The table lists the work function, density of states near the Fermi level and maximum atomic spin moment of 6 films with (10-10) faces, calculated with PBEsol in GPAW 26.7.0. Structural relaxation was carried out earlier with a separate method, PBE.

```
crystal              crystal structure                     film  work function (eV)  DOS within 0.2 eV of the Fermi level (states/eV per atom)  max. spin moment of an atom (μB)
Nb3Mn3As4P2(10-10)                   –    9 Å, P at the surface               4.793                                                      0.752                              3.22
MnSb(10-10)                  NiAs type                    7.1 Å               4.699                                                      0.602                              3.38
Nb3Mn3Sn2As4(10-10)                  –   9 Å, Sn at the surface               4.582                                                      0.858                              3.23
MnBi(10-10)                          –  11 Å, Bi at the surface               4.308                                                      0.517                              3.59
CoCu(10-10)                  NiAs type                    4.3 Å               4.037                                                      0.893                              1.71
Co(10-10)                          hcp                    6.5 Å               3.749                                                      0.994                              1.80
```

Crystals with a larger maximum atomic spin moment tend to have a lower density of states near the Fermi level. The tendency does not hold for Nb3Mn3Sn2As4(10-10) and Nb3Mn3As4P2(10-10). Although Nb3Mn3Sn2As4(10-10) has a larger maximum atomic spin moment, 3.23 μB compared with 3.22 μB, its density of states near the Fermi level of 0.858 states/eV per atom is higher than the 0.752 states/eV per atom of Nb3Mn3As4P2(10-10). The maximum atomic spin moment is largest for MnBi(10-10) and smallest for CoCu(10-10).